For 11 crystals of space group I-42d that contain selenium I computed volume per atom and lattice parameter c at the r2SCAN level in the unnamed code. The table gives the values.

| crystal | volume per atom (Å³) | c (Å) |
|---|---|---|
| Mg2TeSe | 29.8 | 12.3684 |
| TlAgSe2 | 29.3 | 12.2724 |
| TlCuSe2 | 25.7 | 11.8451 |
| ScCuSe2 | 24.2 | 11.8085 |
| LiInSe2 | 26.3 | 11.7333 |
| Al2GeSe | 23.7 | 11.5772 |
| GaAuSe2 | 24.5 | 11.2238 |
| LiGaSe2 | 23.3 | 10.8320 |
| LiAlSe2 | 23.2 | 10.7680 |
| SnSe2 | 32.5 | 10.5020 |
| CaLa2Se4 | 26.6 | 9.1179 |

Of all the crystals, SnSe2 has the largest volume per atom, at 32.5 Å³, and LiAlSe2 has the smallest, at 23.2 Å³. Within this set, the volume per atom does not follow the lattice parameter c in any recognizable manner. Down the group, the volume per atom grows from one member to the next: LiAlSe2 23.2 Å³, LiGaSe2 23.3 Å³, LiInSe2 26.3 Å³.